Point defects in crystals that contain silicon: maximum atomic spin moment and gap between filled and empty levels

This table holds calculated maximum atomic spin moment and gap between filled and empty levels for 13 point defects in crystals that contain silicon. The method was HSE06, and the program was VASP 6.6.1. Before these calculations, the geometries were relaxed with r2SCAN.

| crystal | crystal structure | defect | max. spin moment of an atom (μB) | gap between filled and empty levels (eV) |
|---|---|---|---|---|
| Ge2SiN4 | I-42d | Ga-doped, cell of 28 atoms | 0.2 | 0.0 |
| Cd2SiGeO6 | R3 | Bi-doped, cell of 40 atoms | 0.2 | 0.6 |
| In2Si2O7 | C2/m | Hg-doped, cell of 33 atoms | 0.2 | 1.1 |
| BaSi6N8O | Imm2 | Ga-doped, cell of 32 atoms | 0.2 | 0.2 |
| Si5GeN8 | Pm | 20% Ga | 0.5 | 0.0 |
| SnSiO4 | Cmmm | Si vacancy, cell of 23 atoms | 0.6 | 0.0 |
| LaScSi2O7 | C2 | 14.3% N | 0.6 | 2.8 |
| Si2GeSnO8 | Cmm2 | Si vacancy (site 2 of 2), cell of 23 atoms | 0.6 | 0.0 |
| Si3SnO8 | Cmmm | Si vacancy (site 1 of 2), cell of 23 atoms | 0.7 | 0.8 |
| SiC | P6_3mc | Co interstitial, cell of 73 atoms | 0.8 | 1.5 |
| HfSiO4 | I4_1/amd | Cu-doped, cell of 48 atoms | 1.0 | 0.5 |
| Si | diamond | Co-doped, cell of 32 atoms | 1.5 | 0.0 |
| SiGe3 | C2/m | Mn-doped, cell of 32 atoms | 4.0 | 0.0 |

Plotted against the maximum atomic spin moment, the gap between filled and empty levels shows no clear pattern. Group 1: the 8 crystals that contain oxygen, mean maximum atomic spin moment 0.5 μB. Group 2: all others, mean maximum atomic spin moment 1.4 μB.